This entry records density and volume per atom of 10 crystals of space group Pm-3m that contain phosphorus. The values were calculated with PBE, using VASP 6.6.1. The mean atomic mass was not calculated but followed from the formula.

```
crystal   density (g/cm³)  mean atomic mass (u)  volume per atom (Å³)
Al3BP4                3.0                 26.96                 15.09
Si4P                  2.4                 28.66                 19.50
PdB3P                 4.1                 33.96                 13.78
Be3SbP                3.9                 35.95                 15.22
Ge3P5                 4.5                 46.59                 17.03
Ga3InP4               5.1                 55.99                 18.34
In3P4                 4.8                 66.91                 22.96
InP                   4.8                 72.90                 25.29
Rb3Sb2P3              3.5                 74.11                 35.54
Pd3GeP                7.2                 84.57                 19.59
```

At the top of the range in volume per atom stood Rb3Sb2P3 with 35.54 Å³, and at the bottom PdB3P with 13.78 Å³. A tendency showed between volume per atom and mean atomic mass: the two mostly rose together. Against this tendency, Si4P had a larger volume per atom than Be3SbP (19.50 Å³ and 15.22 Å³) but a lower mean atomic mass (28.66 u and 35.95 u).